# Distance to the site's neighbours and change in volume per atom of sulfur-doped crystals that contain phosphorus

VASP 6.6.1 was used to calculate distance to the site's neighbours and change in volume per atom at the PBE level for 15 sulfur-doped crystals that contain phosphorus, and the table reports the values obtained.

```
crystal	crystal structure	defect	mean distance to neighbours (Å)	change in volume (%)
Al4AsP3	R3m	S-doped, cell of 32 atoms	2.4616	-0.5
Al6SbAs4P	P3m1	S-doped, cell of 48 atoms	2.4954	-0.5
AlP	Imm2	S-doped, +0.8% biaxial strain in the (110) plane, cell of 32 atoms	2.4705	-0.5
GaBP2	R3m	S-doped, +1.6% biaxial strain in the (0001) plane, cell of 28 atoms	2.4379	-0.3
Na2Re2AsP	P4mm	S-doped, +3% biaxial strain in the (001) plane, cell of 24 atoms	2.4234	-0.2
Al3InSb2AsP	Pmm2	S-doped, cell of 32 atoms	2.5475	-0.2
MoP	WC type	S-doped, −0.8% biaxial strain in the (0001) plane, cell of 36 atoms	2.4515	-0.1
Al3InAs3P	R3m	S-doped, cell of 48 atoms	2.4888	0.0
Ga6SbAs2P3	P3m1	S-doped, cell of 36 atoms	2.5057	0.0
In2AsP	C222	S-doped, +1% biaxial strain in the (110) plane, cell of 32 atoms	2.6950	0.2
In4AsP3	Amm2	S-doped, cell of 32 atoms	2.6675	0.5
AlGa4As4P	R3m	S-doped, cell of 30 atoms	2.4975	0.7
Ga3SbP2	P3m1	S-doped, cell of 36 atoms	2.5468	0.7
InP	zinc blende	S-doped, cell of 32 atoms	2.6723	1.2
Ga2In3As2P3	Cm	S-doped, cell of 30 atoms	2.6219	1.3
```

In general, where the change in volume per atom is larger, the distance to the site's neighbours is larger too. S-doped MoP and S-doped Al6SbAs4P deviate from this tendency. S-doped MoP has the larger change in volume per atom of the two (−0.1 % against −0.5 %), yet its distance to the site's neighbours is smaller than that of S-doped Al6SbAs4P (2.4515 Å against 2.4954 Å). Of the crystals in the table, 6 contain indium. Their mean distance to the site's neighbours is 2.6155 Å, compared with 2.4767 Å for the others.